## Mean nearest-neighbour distance, density of states near the Fermi level and density of crystals of four elements

This exercise uses 15 crystals of four elements. Their mean nearest-neighbour distance, density of states near the Fermi level and density come from calculations with PBE in SIESTA 5.4.2. The mean atomic mass needs no calculation of the crystal. The formula is enough.

| crystal | structure | mean atomic mass (u) | mean nearest-neighbour distance (Å) | DOS within 0.2 eV of the Fermi level (states/eV per atom) | density (g/cm³) |
|---|---|---|---|---|---|
| PdIr5SiGe2 | Amm2 | 137.87 | 2.4644 | 0.99 | 15.239 |
| CuIrWMo | Pmm2 | 133.89 | 2.7092 | 0.68 | 15.252 |
| TiGaAgRu | I-4m2 | 81.63 | 2.6920 | 0.64 | 8.761 |
| CuPtAsI | P3m1 | 115.11 | 2.5981 | 0.58 | 8.843 |
| Al4Ni3Cu2Ru | P3m1 | 51.22 | 2.4246 | 0.51 | 6.059 |
| HfNbSiC | P4/mmm | 77.87 | 2.4487 | 0.45 | 8.556 |
| CoNiSiGe | P2_1/m | 54.59 | 2.3170 | 0.39 | 7.006 |
| NiRuSiGe | P2_1/m | 65.12 | 2.3966 | 0.37 | 7.808 |
| ZrNbPb2O6 | P4/mmm | 69.45 | 2.2233 | 0.36 | 8.141 |
| LiTi2GaO6 | P4/mmm | 26.84 | 2.0729 | 0.36 | 3.903 |
| Li2Zn4NiPt | R-3m | 66.15 | 2.5094 | 0.33 | 8.416 |
| CoPd3Si3Ge | Pm | 66.88 | 2.4062 | 0.30 | 7.617 |
| Ca2TiNbO6 | P4/mmm | 31.69 | 2.1373 | 0.22 | 4.234 |
| MgCuPb2O4 | P4/mmm | 70.78 | 2.0800 | 0.13 | 6.973 |
| K2TiMoO6 | P4/mmm | 31.80 | 2.1026 | 0.10 | 4.268 |

There is a trend. A higher density of states near the Fermi level tends to go with a larger mean nearest-neighbour distance. The trend has exceptions. One is CoNiSiGe. Its density of states near the Fermi level is 0.39 states/eV per atom, above the 0.33 states/eV per atom of Li2Zn4NiPt. But its mean nearest-neighbour distance, 2.3170 Å, is smaller than the 2.5094 Å of Li2Zn4NiPt. Compare LiTi2GaO6 and Ca2TiNbO6 as well. The density of states near the Fermi level is 0.36 states/eV per atom for LiTi2GaO6 and 0.22 states/eV per atom for Ca2TiNbO6. The higher density of states near the Fermi level thus belongs to LiTi2GaO6. Even so, the mean nearest-neighbour distance of LiTi2GaO6 (2.0729 Å) is smaller than that of Ca2TiNbO6 (2.1373 Å).